# Data set: electron affinity and band gap of films with (110) faces

The table below collects the electron affinity and band gap for 8 films with (110) faces. Every value comes from an rSCAN calculation carried out in GPAW 26.7.0. Structural relaxation was done in a separate, earlier step with PBEsol, and the values here were computed on the resulting structures.

```
crystal       crystal structure             film  electron affinity (eV)  band gap (eV)
GaP(110)            zinc blende            5.8 Å                    5.09           0.61
LiH(110)              rock salt            9.8 Å                    1.09           3.40
AlP(110)            zinc blende           11.6 Å                    4.51           1.56
LiCl(110)             rock salt           16.1 Å                    1.21           5.84
SiGe(110)           zinc blende  9.8 Å, H-capped                    3.39           1.31
GaCuSe2(110)              I-42d            5.9 Å                    4.78           0.77
ZnSnAs2(110)              I-42d            6.2 Å                    5.00           0.15
Ge(110)                    Ia-3  4.9 Å, H-capped                    3.37           1.69
```

Across the table, crystals with a larger electron affinity tend to have a smaller band gap, although the trend is not strict. One departure from this trend is GaP(110): its electron affinity of 5.09 eV is larger than that of ZnSnAs2(110) (5.00 eV), yet its band gap, 0.61 eV, is larger than the 0.15 eV of ZnSnAs2(110). The electron affinity is largest for GaP(110), with 5.09 eV, and smallest for LiH(110), with 1.09 eV.